**Point defects in crystals that contain strontium: maximum atomic spin moment and maximum gap near the Fermi level**

The table lists the maximum atomic spin moment and maximum gap near the Fermi level of 18 point defects in crystals that contain strontium, calculated with r2SCAN in VASP.

```
crystal,crystal structure,defect,max. spin moment of an atom (μB),max. gap near the Fermi level (eV)
Sr2NiWO6,I4/m,16.7% N,0.96,0.344
SrMg2N2,P4mm,12.5% Cu,0.30,0.685
Sr2BrN,R-3m,"C-doped, cell of 28 atoms",0.33,0.779
SrBi2O6,P-31m,"Bi vacancy, cell of 26 atoms",0.45,0.892
Ba3SrMo4O16,P1,"Mo vacancy (site 3 of 4), cell of 23 atoms",0.75,1.344
BaSrO2,P-6m2,"N-doped, cell of 36 atoms",0.56,1.364
SrTa2O6,P4/mmm,"Ta vacancy, cell of 35 atoms",0.34,1.482
SrTiO3,I4/mcm,4.17% N,0.46,1.631
SrCu2O2,I4_1/amd,12.5% N,0.33,1.702
Ba2SrTi3O9,Amm2,"Ti vacancy (site 1 of 2), cell of 29 atoms",0.56,1.914
Sr2TaGaO6,I4/m,"N-doped, cell of 30 atoms",0.56,2.233
Sr3Ti2O7,I4/mmm,"In-doped, cell of 48 atoms",0.10,2.325
BaSrHf2O6,Cmmm,"O interstitial, cell of 31 atoms",1.06,2.587
Sr2Ti3O8,C2/m,"Ta-doped, cell of 26 atoms",0.53,3.187
Sr3As2O8,R-3m,"Sn-doped, cell of 26 atoms",0.29,3.596
SrF2,fluorite,"H interstitial, cell of 25 atoms",0.38,3.926
SrClF,P4/nmm,"S-doped, cell of 24 atoms",0.52,4.096
SrCa2F6,I4/mmm,"F vacancy (10-fold site), cell of 35 atoms",0.04,5.819
```

For the F vacancy in SrCa2F6 the maximum gap near the Fermi level is 5.819 eV, the largest maximum gap near the Fermi level listed. For Sr2NiWO6 with 16.7% N it is 0.344 eV, the smallest maximum gap near the Fermi level listed. No trend links the maximum gap near the Fermi level to the maximum atomic spin moment among the listed crystals. The mean maximum gap near the Fermi level is 4.614 eV among the 3 crystals that contain fluorine and 1.738 eV among the others.